**Progress table: band gaps of crystals of space group Cm**

I have now computed band gaps for 14 crystals of space group Cm with G0W0@PBE, running VASP 6.6.1, and the results are collected in the following table. Before these calculations, the structures had been relaxed with PBEsol. Mean atomic masses follow from the formulas alone. They are not output of the calculations.

| crystal | mean atomic mass (u) | band gap (eV) |
|---|---|---|
| AlGaInAs3 | 72.72 | 1.3 |
| AlGa2SbP2 | 58.36 | 1.5 |
| AlIn3P4 | 61.92 | 1.8 |
| Ga2InP3 | 57.86 | 1.8 |
| AlGaIn2S6 | 51.87 | 1.9 |
| AlGaIn2P4 | 56.28 | 2.0 |
| B2AsN | 27.64 | 2.8 |
| B2PN | 16.65 | 2.8 |
| Rb2KNaS6 | 42.54 | 3.0 |
| YAlGaN3 | 37.94 | 3.5 |
| ScAl3Ga2N6 | 29.12 | 4.4 |
| Y2ZrHfO7 | 50.87 | 5.9 |
| Y2SiGeO7 | 35.50 | 6.7 |
| KNO2 | 21.28 | 6.8 |

I see a general tendency for a larger band gap to go with a lower mean atomic mass. The trend fails for Y2ZrHfO7 and B2AsN. Y2ZrHfO7 leads in band gap, 5.9 eV to 2.8 eV, and yet its mean atomic mass of 50.87 u is higher than the 27.64 u of B2AsN. The same kind of exception appears for Y2SiGeO7 and B2PN. With 6.7 eV, the band gap of Y2SiGeO7 is larger than the 2.8 eV of B2PN, yet the mean atomic mass of Y2SiGeO7, 35.50 u, is higher than that of B2PN, 16.65 u. The band gap ranges from 1.3 eV for AlGaInAs3 to 6.8 eV for KNO2. I split the table: the mean band gap is 6.5 eV for the 3 crystals that contain oxygen and 2.4 eV for the remaining ones.